Crystals of space group Cmcm: formation energy and refractive index

Listed below are 12 crystals of space group Cmcm, each with its formation energy and refractive index, all calculated with PBEsol as implemented in the unnamed plane-wave code.

| crystal | formation energy (eV/atom) | long-wavelength refractive index |
|---|---|---|
| SrO2 | -1.9499 | 1.7 |
| Mg3SeS2 | -1.3891 | 2.4 |
| TlPbI3 | -0.7963 | 2.7 |
| CaSeO4 | -1.7257 | 1.7 |
| SrZnO2 | -2.1527 | 2.1 |
| InPbI3 | -0.7162 | 2.8 |
| BaTe2O6 | -1.6047 | 2.2 |
| SrBiIO2 | -1.9524 | 2.2 |
| BaCdSO | -1.6527 | 2.4 |
| ZrAl2O5 | -3.1573 | 1.9 |
| ThNaCuS3 | -1.4199 | 2.5 |
| AgBF4 | -2.2696 | 1.5 |

InPbI3 stands at the upper end of the range, with a formation energy of -0.7162 eV/atom, and ZrAl2O5 at the lower end, with -3.1573 eV/atom. In general, the refractive index increases with the formation energy, although the correspondence is not strict.

CaSeO4 departs from this tendency. Its formation energy is higher than that of SrZnO2 (-1.7257 eV/atom against -2.1527 eV/atom), yet its refractive index is lower (1.7 against 2.1). Separating out the 3 crystals that contain iodine gives a mean formation energy of -1.1550 eV/atom for this group and -1.9246 eV/atom for the others. Whether all of these crystals can actually be made is not something calculations of this kind reveal, and several exist only on paper.